**Table of distance to the site's neighbours, change in volume per atom, maximum gap near the Fermi level and substitution energy for point defects in crystals that contain arsenic**

The table below lists the distance to the site's neighbours, change in volume per atom, maximum gap near the Fermi level and substitution energy of 9 point defects in crystals that contain arsenic, as calculated with PBEsol in VASP.

| crystal | crystal structure | defect | mean distance to neighbours (Å) | change in volume (%) | max. gap near the Fermi level (eV) | substitution energy (eV) |
|---|---|---|---|---|---|---|
| GaAl3As4 | Cm | Mg-doped, cell of 32 atoms | 2.5655 | 0.950 | 1.3 | 0.5 |
| GaAlAs2 | P-4m2 | P-doped, cell of 32 atoms | 2.3836 | -0.729 | 1.0 | -0.2 |
| Al5GaAs6 | Pmm2 | Si-doped, cell of 24 atoms | 2.4199 | 0.003 | 0.9 | 1.8 |
| Na2Mg2SbAs | Pmma | Ge-doped, cell of 24 atoms | 3.0040 | -1.941 | 0.8 | 1.4 |
| Al2Ga4As3P3 | Pm | Si-doped, cell of 24 atoms | 2.3998 | 0.851 | 0.7 | 1.9 |
| Al2InAsP2 | P3m1 | Ge-doped, cell of 24 atoms | 2.4348 | 0.915 | 0.7 | 1.8 |
| Ga6As5P | P3m1 | In-doped, cell of 36 atoms | 2.5643 | 1.238 | 0.6 | 0.2 |
| K4Na4AsPCl2 | Pm | Te-doped, cell of 24 atoms | 3.3543 | 2.309 | 0.3 | 1.0 |
| AlIn3As2P2 | Cmm2 | Sn-doped, cell of 32 atoms | 2.6939 | 1.501 | 0.2 | 1.7 |

The change in volume per atom ranged from -1.941 % for Ge-doped Na2Mg2SbAs to 2.309 % for Te-doped K4Na4AsPCl2. A smaller maximum gap near the Fermi level was usually found in the crystals whose change in volume per atom was larger. Compared with Ge-doped Na2Mg2SbAs, Mg-doped GaAl3As4 had a larger change in volume per atom, 0.950 % against -1.941 %, and yet a larger maximum gap near the Fermi level, 1.3 eV against 0.8 eV, contrary to the tendency. The 5 crystals that contain phosphorus had a mean change in volume per atom of 1.363 %, compared with -0.429 % for the others. The defects carried no charge, and their energies were taken relative to the pure elements with which atoms were exchanged.